## Calculated surface energy and band gap of films with (100) faces

This table shows the surface energy and band gap of 7 films with (100) faces. None of the values is measured: all were calculated in VASP with r2SCAN.

```
crystal       crystal structure    film  surface energy (J/m²)  band gap (eV)
GaAlN2(100)               P-4m2   7.9 Å                  2.288            2.2
TiWO4(100)                I-4m2   7.8 Å                  1.013            0.0
TiO2(100)                rutile  11.5 Å                  0.995            2.5
K2PbPCl(100)               Cmmm  13.1 Å                  0.102            0.0
Ca2CuO3(100)               Immm   9.7 Å                  1.612            0.0
Al2Cu(100)               I4/mcm   6.0 Å                  1.413            0.0
TaPd8(100)               I4/mmm   8.2 Å                  1.945            0.0
```

The band gap and the surface energy seem to vary independently of each other in this table.